### Change in volume per atom and density of states near the Fermi level across point defects in crystals that contain molybdenum

For 10 point defects in crystals that contain molybdenum, change in volume per atom and density of states near the Fermi level were calculated with PBEsol, using the unnamed plane-wave code. The results are tabulated below.

| crystal | crystal structure | defect | change in volume (%) | DOS within 0.4 eV of the Fermi level (states/eV per atom) |
|---|---|---|---|---|
| TiCoMo | Ima2 | Ni-doped, cell of 24 atoms | 0.15 | 1.062 |
| W7Mo | P-4m2 | 14.3% Mn | −4.05 | 0.653 |
| WMo | Pmm2 | V-doped, cell of 32 atoms | −0.55 | 0.539 |
| Ti2MoSi2 | P4/mbm | Cr-doped, cell of 30 atoms | −0.76 | 0.528 |
| MoN | P6_3mc | Ge-doped, cell of 32 atoms | 0.92 | 0.485 |
| WMoN2 | Pmc2_1 | Ti-doped, cell of 32 atoms | −0.42 | 0.408 |
| BaMoO3 | cubic perovskite | 25% K | −1.74 | 0.355 |
| NbW2Mo2C5 | P3m1 | Mn-doped, cell of 40 atoms | −1.06 | 0.297 |
| MoP2 | Cmc2_1 | 8.33% Ag | 1.42 | 0.228 |
| Al10WMo | P312 | Ga-doped, cell of 48 atoms | 0.02 | 0.193 |

In this set, density of states near the Fermi level does not follow change in volume per atom in any clear way.